We calculated the band gaps for 8 crystals that contain aluminium and collected the results in the table below. The method was PW91, and the program was VASP. Before these calculations, the crystal structures had been relaxed with r2SCAN. The column with the mean atomic mass was taken from the formulas, not from the calculations.

```
crystal                mean atomic mass (u)  band gap (eV)
RbAlF4 (P4/mbm)                       31.41           7.35
BaNb2Al2Pb3O12 (I4mm)                 59.53           1.03
Zr4Al3 (P6/mmm)                       63.69           0.00
AlGaInAs3 (Cm)                        72.72           0.55
AlIn2SbAs2 (Imm2)                     88.04           0.00
AlInBAs3 (Cm)                         62.90           0.40
BaTa2Al2Pb3O12 (I4mm)                 68.34           1.67
AlInTlAs3 (Cm)                        95.16           0.00
```

We split the table into two groups. The 4 crystals that contain indium had a mean band gap of 0.24 eV, and the rest had a mean of 2.51 eV. Next we compared the mean atomic mass with the band gap. Crystals with a higher mean atomic mass mostly had a smaller band gap, though not in every case. Not all crystals followed this. Compared with Zr4Al3, AlGaInAs3 had a higher mean atomic mass, 72.72 u against 63.69 u, and still a larger band gap, 0.55 eV against 0.00 eV.